Calculations with HSE06@PBE in GPAW 26.7.0 gave the electron affinity, ionisation energy and minimum direct gap of the 10 films with (100) faces that contain sulfur in this table. Structures: relaxed with r2SCAN before the calculations reported here.

```
crystal,crystal structure,film,electron affinity (eV),ionisation energy (eV),minimum direct gap (eV)
ZrHfS4(100),I-4m2,5.1 Å,4.48,6.89,2.68
CdHgS2(100),Pca2_1,7.2 Å,4.29,6.45,2.16
Li2GePbS4(100),I-42m,13.0 Å,4.02,6.80,2.89
CdBiS2Br(100),C2/m,6.6 Å,3.90,5.69,1.80
Cd6TeS5(100),C2,6.3 Å,3.85,6.14,2.29
MgCd2S3(100),Pmn2_1,8.2 Å,3.76,6.86,3.10
ZnCd2SeS2(100),I-4m2,4.1 Å,3.42,6.29,2.87
MgZn4S5(100),Imm2,5.7 Å,3.11,6.85,3.73
KAuS(100),Cmcm,15.7 Å,2.08,5.03,2.96
CaSO4(100),Cmcm,10.5 Å,1.25,8.72,7.59
```

- Of these, CaSO4(100) has the largest minimum direct gap (7.59 eV) and CdBiS2Br(100) the smallest minimum direct gap (1.80 eV).
- Crystals with a larger minimum direct gap mostly have a smaller electron affinity.
- ZrHfS4(100) and CdBiS2Br(100) go against it. Although the minimum direct gap of ZrHfS4(100) (2.68 eV) is larger than that of CdBiS2Br(100) (1.80 eV), its electron affinity (4.48 eV) is larger than the 3.90 eV of CdBiS2Br(100).